Calculations with SevenNet-0, performed in SevenNet, provide the substitution energy, change in volume per atom and distance to the site's neighbours of 7 point defects in crystals that contain strontium, which are shown in the table.

\begin{tabular}{lrrrrr}
\hline
crystal & crystal structure & defect & substitution energy (eV) & change in volume (\%) & mean distance to neighbours (Å) \\
\hline
SrPt3P & P4/nmm & La-doped, cell of 30 atoms & -1.141 & 0.15 & 3.28 \\
SrPd2Ge2 & I4/mmm & La-doped, cell of 25 atoms & -0.728 & -0.87 & 3.43 \\
BaSrSi4 & P2/m & Al-doped, cell of 24 atoms & -0.087 & 0.67 & 2.47 \\
SrCuO2 & Cmcm & Ba-doped, cell of 32 atoms & 0.402 & 1.96 & 2.74 \\
Sr3Sc2Cu2S2O5 & I4/mmm & As-doped, cell of 28 atoms & 1.110 & 1.22 & 2.43 \\
SrAl2Si2 & P-3m1 & K-doped, cell of 30 atoms & 1.249 & 0.76 & 3.27 \\
Ba2SrZr2SnO9 & Cmmm & Cl-doped, cell of 30 atoms & 2.851 & 4.55 & 2.49 \\
\hline
\end{tabular}

In general, the change in volume per atom is larger where the substitution energy is higher, with some exceptions. The comparison of K-doped SrAl2Si2 with Ba-doped SrCuO2 runs against this pattern. Although K-doped SrAl2Si2 has a higher substitution energy (1.249 eV versus 0.402 eV), its change in volume per atom of 0.76 % is smaller than that of Ba-doped SrCuO2 (1.96 %). The 3 crystals that contain oxygen have a mean substitution energy of 1.454 eV, compared with −0.177 eV for the others.

Each defect is taken to be neutral, and its energy is computed for atoms exchanged with the pure elements.